## Table of lattice parameter a and density for crystals with the fluorite structure

Here we compare 8 crystals with the fluorite structure. We calculate their lattice parameter a and density with PBE, using VASP. Unlike the other columns, the mean atomic mass is not a calculated result but follows from the formula.

\begin{tabular}{lrrr}
\hline
crystal & a (Å) & density (g/cm³) & mean atomic mass (u) \\
\hline
PtSb2 & 6.648 & 9.92 & 146.20 \\
TaIn2 & 6.736 & 8.92 & 136.86 \\
NbTe2 & 6.861 & 7.16 & 116.04 \\
SbC2 & 5.457 & 5.96 & 48.59 \\
NiN2 & 4.659 & 5.69 & 28.90 \\
VH2 & 4.211 & 4.71 & 17.65 \\
BaF2 & 6.277 & 4.71 & 58.44 \\
CsCu2 & 8.031 & 3.33 & 86.67 \\
\hline
\end{tabular}

Crystals with a larger lattice parameter a mostly have a higher mean atomic mass as well. CsCu2 and PtSb2 break the tendency. The lattice parameter a is larger for CsCu2 (8.031 Å, against 6.648 Å), while the mean atomic mass is lower for CsCu2 (86.67 u, against 146.20 u). We find the largest lattice parameter a for CsCu2, at 8.031 Å, and the smallest lattice parameter a for VH2, at 4.211 Å.